This section treats 15 point defects in crystals that contain gallium. The table gives their defect formation energy and gap between filled and empty levels, each computed with PBE in SIESTA.

| crystal | crystal structure | defect | defect formation energy (eV) | gap between filled and empty levels (eV) |
|---|---|---|---|---|
| ScGaIn2O6 | R3 | Ga-on-In antisite (site 2 of 2), cell of 40 atoms | -0.43 | 2.14 |
| AlGaIn2O6 | P-6m2 | O vacancy (next to 3 Ga), cell of 29 atoms | 4.03 | 1.47 |
| YScGaN3 | P3m1 | Y-on-Ga antisite, cell of 24 atoms | -2.60 | 0.47 |
| Al2GaN3 | Cm | Ga vacancy (site 2 of 2), cell of 35 atoms | 7.05 | 0.23 |
| Ga2SbP | P-4m2 | Sb-on-P antisite, cell of 32 atoms | 0.42 | 0.18 |
| AlGa5N6 | P31m | Ga vacancy (site 2 of 2), cell of 35 atoms | 6.97 | 0.11 |
| Al3Ga2InN6 | P3m1 | Al interstitial, cell of 49 atoms | 5.88 | 0.10 |
| GaInSbP | P3m1 | Sb-on-P antisite, −2.4% biaxial strain in the (0001) plane, cell of 36 atoms | 0.75 | 0.02 |
| Ga2SbAs | P-4m2 | Sb vacancy, cell of 31 atoms | 2.16 | 0.00 |
| GaAgO2 | P6_3/mmc | Ga interstitial, cell of 33 atoms | 2.13 | 0.00 |
| Al2GaInO6 | R3 | Al interstitial, cell of 41 atoms | 3.13 | 0.00 |
| AlGa3InSb5 | Imm2 | Ga vacancy (site 1 of 3), cell of 29 atoms | 2.17 | 0.00 |
| Al2Ga3P3N2 | R3m | N vacancy (1-fold site), cell of 29 atoms | 2.29 | 0.00 |
| GaInSb2 | P-4m2 | Ga vacancy, cell of 31 atoms | 2.18 | 0.00 |
| GaP | zinc blende | H interstitial, cell of 33 atoms | 2.02 | 0.00 |

The defect formation energy does not follow the gap between filled and empty levels in any evident way here. For the 4 crystals that contain oxygen, the gap between filled and empty levels averages 0.90 eV. The remaining crystals average 0.10 eV.